Table of outward shift of the neighbours, maximum shift of a host atom and defect formation energy for yttrium vacancies

Using VASP 6.6.1, the outward shift of the neighbours, maximum shift of a host atom and defect formation energy of 15 yttrium vacancies were calculated with PBE. The results are tabulated below.

| crystal | crystal structure | defect | mean outward shift of neighbours (Å) | max. shift of a host atom (Å) | defect formation energy (eV) |
|---|---|---|---|---|---|
| YRuBi | half-Heusler | Y vacancy, cell of 23 atoms | −0.1 | 0.079 | 2.9 |
| LaY3P4 | I4/mmm | Y vacancy (site 2 of 2), cell of 31 atoms | 0.1 | 0.105 | 7.1 |
| YSc2InN4 | I-4m2 | Y vacancy, cell of 31 atoms | 0.1 | 0.124 | 8.6 |
| Y2Se3 | – | Y vacancy, sheet, cell of 34 atoms | 0.0 | 0.137 | 7.6 |
| YHSe | P-6m2 | Y vacancy, cell of 23 atoms | 0.1 | 0.148 | 8.8 |
| Y2ScAlN4 | R-3m | Y vacancy, cell of 31 atoms | 0.1 | 0.160 | 7.9 |
| YNbSi4 | Amm2 | Y vacancy, cell of 29 atoms | −0.1 | 0.219 | 3.8 |
| LaY3Al8 | P-4m2 | Y vacancy (next to 12 Al and 4 Y), cell of 23 atoms | 0.0 | 0.247 | 2.2 |
| Li3YBi2 | P-3m1 | Y vacancy, cell of 35 atoms | −0.1 | 0.266 | 3.4 |
| LaYAlGaO6 | R3 | Y vacancy, cell of 39 atoms | 0.3 | 0.289 | 11.8 |
| YCo3B2 | P6/mmm | Y vacancy, cell of 35 atoms | 0.0 | 0.313 | 3.6 |
| LuY3O6 | R3 | Y vacancy (site 3 of 3), cell of 29 atoms | 0.3 | 0.328 | 13.0 |
| Y2SiGeO7 | Cm | Y vacancy, cell of 32 atoms | 0.4 | 0.737 | 14.3 |
| Y4AsClO4 | P2/m | Y vacancy (site 2 of 2), cell of 29 atoms | 0.3 | 0.764 | 5.9 |
| YTaO4 | P2_1 | Y vacancy, cell of 23 atoms | 0.2 | 0.922 | 12.2 |

The Y vacancy in Y2SiGeO7 shows the highest defect formation energy of the table and the Y vacancy in LaY3Al8 the lowest. Crystals with a larger outward shift of the neighbours mostly have a higher defect formation energy as well.

Not all crystals follow this pattern. For the Y vacancy in Y4AsClO4, the outward shift of the neighbours is 0.3 Å and thus larger than the 0.1 Å of the Y vacancy in YHSe, while the defect formation energy of the Y vacancy in Y4AsClO4 (5.9 eV) is lower than that of the Y vacancy in YHSe (8.8 eV). Averaged over the 5 crystals that contain oxygen, the defect formation energy is 11.4 eV. The remaining crystals average 5.6 eV. Defect energies are given for neutral defects, with atoms exchanged with the pure elements.